### Point defects in crystals that contain titanium and their maximum shift of a host atom, defect formation energy and outward shift of the neighbours

The table lists the maximum shift of a host atom, defect formation energy and outward shift of the neighbours of 11 point defects in crystals that contain titanium, as calculated with PET-OMat-S in UPET 0.3.1.

| crystal | crystal structure | defect | max. shift of a host atom (Å) | defect formation energy (eV) | mean outward shift of neighbours (Å) |
|---|---|---|---|---|---|
| Ti2CN | R-3m | C-on-N antisite, cell of 28 atoms | 0.012 | 1.8 | 0.0 |
| ZrHfTiN3 | P2/m | Hf-on-Zr antisite, cell of 24 atoms | 0.035 | -0.1 | 0.0 |
| ZrTiNbN3 | I4mm | Nb-on-Zr antisite, cell of 30 atoms | 0.060 | 1.6 | 0.0 |
| Ti2AlNi2Sb | R3m | Al vacancy, cell of 23 atoms | 0.069 | 3.8 | 0.1 |
| Ba2ZrTiO6 | Fm-3m | Ba vacancy, cell of 39 atoms | 0.077 | 7.9 | 0.1 |
| HfTiSi2 | Pmc2_1 | Ti vacancy, cell of 31 atoms | 0.078 | 3.2 | 0.0 |
| YTiGe | P4/nmm | Y-on-Ti antisite, cell of 24 atoms | 0.112 | 0.8 | 0.1 |
| TiNb3Co8 | P-4m2 | Co vacancy (site 1 of 2), cell of 23 atoms | 0.161 | 1.8 | -0.1 |
| HfTi7Si8 | Pm | Si vacancy (site 7 of 8), cell of 31 atoms | 0.168 | 2.3 | 0.0 |
| TiNiSi2 | P4/mmm | Ni vacancy, cell of 31 atoms | 0.219 | 0.9 | 0.0 |
| TiSiC2 | R3m | Ti vacancy, cell of 27 atoms | 0.296 | 6.9 | 0.1 |

Values of maximum shift of a host atom extend from 0.012 Å, calculated for the C-on-N antisite in Ti2CN, up to 0.296 Å, calculated for the Ti vacancy in TiSiC2. In the present data, the maximum shift of a host atom and the defect formation energy are not related in any evident way.